This table covers 11 crystals of space group P4/mmm. It shows degree of spin polarisation near the Fermi level and density of states near the Fermi level. These were computed with LDA, using Quantum ESPRESSO. These calculations start from structures relaxed with PBE. The mean atomic mass is not a calculated result. It follows from the formula.

| crystal | degree of spin polarisation (%) | mean atomic mass (u) | DOS within 0.2 eV of the Fermi level (states/eV per atom) |
|---|---|---|---|
| MnNi6Pt | 42.1 | 75.3 | 1.584 |
| Fe3Pt2 | 20.2 | 111.5 | 1.272 |
| CoPt | 65.1 | 127.0 | 1.197 |
| MnFePt6 | 1.8 | 160.2 | 0.914 |
| Sr2MnPtO6 | 24.8 | 52.1 | 0.610 |
| Mn2PdPt | 41.1 | 102.8 | 0.584 |
| Sr2FePtO6 | 16.2 | 52.2 | 0.521 |
| Sr2FeOsO6 | 20.8 | 51.7 | 0.484 |
| Sr2NbRuO6 | 6.4 | 46.5 | 0.415 |
| Ba2HfVO6 | 76.4 | 60.0 | 0.304 |
| Ba2NbFeO6 | 47.8 | 51.9 | 0.251 |

In this table, degree of spin polarisation near the Fermi level and density of states near the Fermi level show no clear relation.